We calculated the band gap, surface energy and mean nearest-neighbour distance of 8 films with (11-20) faces that contain selenium with PBE, using the unnamed code, and collected the results in the table.

```
crystal,crystal structure,film,band gap (eV),surface energy (J/m²),mean nearest-neighbour distance (Å)
Cd3Hg2Se2S3(11-20),R3m,8.6 Å,1.105,0.223,2.536
Cd4SeS3(11-20),P3m1,4.2 Å,2.278,0.243,2.494
PtTeSe(11-20),P3m1,5.9 Å,0.000,0.676,2.539
MnZn4Se5(11-20),R3m,4.1 Å,1.183,0.252,2.406
Hg5Te3Se2(11-20),R3m,6.9 Å,0.673,0.119,2.728
ScSb3Te2Se(11-20),R3m,10.4 Å,0.000,0.143,2.784
LuYSe2F2(11-20),R-3m,4.0 Å,2.663,0.372,2.434
Cd2TeSe(11-20),P3m1,9.1 Å,1.469,0.167,2.681
```

- Crystals with a larger mean nearest-neighbour distance mostly have a smaller band gap.
- Not every pair follows this. For Cd4SeS3(11-20) and MnZn4Se5(11-20) the mean nearest-neighbour distance is 2.494 Å and 2.406 Å, and the band gap is 2.278 eV and 1.183 eV, so Cd4SeS3(11-20) has the larger mean nearest-neighbour distance but the larger band gap.
- Take one more pair, Cd2TeSe(11-20) and Cd3Hg2Se2S3(11-20). The mean nearest-neighbour distance is 2.681 Å for Cd2TeSe(11-20) and 2.536 Å for Cd3Hg2Se2S3(11-20), so Cd2TeSe(11-20) has the larger mean nearest-neighbour distance. Still, the band gap of Cd2TeSe(11-20) (1.469 eV) is larger than that of Cd3Hg2Se2S3(11-20) (1.105 eV).
- Take the 4 crystals that contain tellurium. Their mean band gap is 0.536 eV, against 1.807 eV for the others.
- Cd3Hg2Se2S3(11-20) and PtTeSe(11-20) have nearly the same mean nearest-neighbour distance (2.536 Å and 2.539 Å), but their band gap differs clearly: 1.105 eV against 0.000 eV.